# Mean nearest-neighbour distance and formation energy across crystals of space group P3m1 that contain nitrogen

The table lists mean nearest-neighbour distance and formation energy for 9 crystals of space group P3m1 that contain nitrogen, calculated with PET-MAD-S 1.6 in UPET 0.3.1.

| crystal | mean nearest-neighbour distance (Å) | formation energy (eV/atom) |
|---|---|---|
| In3As2N | 2.398 | -0.08 |
| HgSnPN | 2.227 | 0.45 |
| TaW2MoN4 | 2.160 | -0.53 |
| AlGa3AsN3 | 1.987 | -0.45 |
| AlGa4SbN6 | 1.952 | -0.52 |
| Al3InN4 | 1.913 | -1.18 |
| B3AsPN | 1.792 | -0.10 |
| Al2InBN4 | 1.791 | -0.80 |
| AlGaB2N4 | 1.649 | -0.85 |

Of the crystals listed, In3As2N has the largest mean nearest-neighbour distance (2.398 Å) and AlGaB2N4 the smallest mean nearest-neighbour distance (1.649 Å). In most cases, the formation energy increases as the mean nearest-neighbour distance does. An exception: the mean nearest-neighbour distance of TaW2MoN4 is larger than that of B3AsPN (2.160 Å against 1.792 Å), whereas its formation energy is lower (-0.53 eV/atom against -0.10 eV/atom).